### Worked example: volume per atom, density and lattice parameter c of crystals of the NiAs type

The following table collects the volume per atom, density and lattice parameter c for 11 crystals of the NiAs type. Every entry comes from a calculation with OFR2 in VASP 6.6.1.

```
crystal  volume per atom (Å³)  density (g/cm³)  c (Å)
TiTe                     20.8             7.00   7.18
AlAs                     18.0             4.70   5.94
HfTe                     22.7            11.20   7.85
AlSb                     23.1             5.35   6.30
AlP                      16.0             3.01   5.74
NbS                      15.4             6.75   6.63
TiGe                     17.6             5.68   6.34
TiS                      14.6             4.55   6.43
ZrTe                     23.5             7.72   7.84
PbTe                     34.1             8.15   7.86
HfS                      16.6            10.52   7.03
```

- The largest lattice parameter c in the table belongs to PbTe (7.86 Å). The smallest belongs to AlP (5.74 Å).
- There is a clear tendency here: where the lattice parameter c is larger, the density is usually higher too.
- Compare TiS and AlSb. TiS has the larger lattice parameter c, 6.43 Å against 6.30 Å. But its density, 4.55 g/cm³, is lower than the 5.35 g/cm³ of AlSb.
- The same kind of exception turns up again for ZrTe and HfS. Here ZrTe has the larger lattice parameter c, 7.84 Å against 7.03 Å for HfS, yet its density of 7.72 g/cm³ is lower than the 10.52 g/cm³ found for HfS.
- The 4 crystals that contain tellurium have a mean lattice parameter c of 7.68 Å. For the others, the mean is 6.34 Å.